Density and volume per atom of crystals of space group Cmmm that contain nitrogen

Below are the density and volume per atom of 10 crystals of space group Cmmm that contain nitrogen. They were calculated with Quantum ESPRESSO 7.5, using PBE. Mean atomic masses were taken from the formulas and did not come from the calculations.

```
crystal    density (g/cm³)  volume per atom (Å³)  mean atomic mass (u)
Sc3AlN4                4.2                10.788                    27
Nb8N5                  8.1                12.753                    63
Ta8N5                 15.3                12.676                   117
Zr3HfC2N2              8.4                12.482                    63
ScInN2                 6.4                12.266                    47
Mn2Ni2N                7.5                10.698                    48
WBrN                   9.2                16.681                    93
V8N5                   6.1                10.047                    37
ScAl2InN4              5.3                10.597                    34
ScAlIn2N4              6.3                11.746                    45
```

As a tendency, the mean atomic mass was higher for crystals with a larger volume per atom. One exception was Sc3AlN4: its volume per atom was larger than that of V8N5 (10.788 Å³ against 10.047 Å³), yet its mean atomic mass was lower (27 u against 37 u). Although Nb8N5 and Ta8N5 were nearly matched in volume per atom (12.753 Å³ against 12.676 Å³), the mean atomic mass came out at 63 u for Nb8N5 and 117 u for Ta8N5.